## Crystals of space group I-4: calculated elastic constant C12, Debye temperature and elastic constant C13

For this exercise we take 9 crystals of space group I-4 and tabulate their elastic constant C12, Debye temperature and elastic constant C13, values that were calculated with PBE using VASP.

```
crystal     C12 (GPa)  elastic Debye temperature (K)  C13 (GPa)
BeCdSi2P4          56                         491.65         60
Si9Ge              45                         581.35         55
ZnAg2SiSe4         44                         208.92         44
Si9Sn              43                         526.01         53
MgZnCd2Te4         31                         176.45         31
ZnIn2Se4           23                         196.80         21
GaInCdSe4          22                         194.71         21
Ga2HgTe4           15                         162.80         20
AuPS4               0                         200.12         21
```

The Debye temperature is highest for Si9Ge, at 581.35 K, and lowest for Ga2HgTe4, at 162.80 K. There is a general tendency for the elastic constant C13 to be higher in crystals whose Debye temperature is higher, even if not every pair follows it. A case that runs against it is ZnIn2Se4, whose Debye temperature of 196.80 K exceeds the 176.45 K of MgZnCd2Te4, while its elastic constant C13 of 21 GPa is lower than the value for MgZnCd2Te4, 31 GPa. For the 4 crystals that contain silicon, the Debye temperature averages 451.98 K, whereas the remaining crystals have a mean of 186.18 K.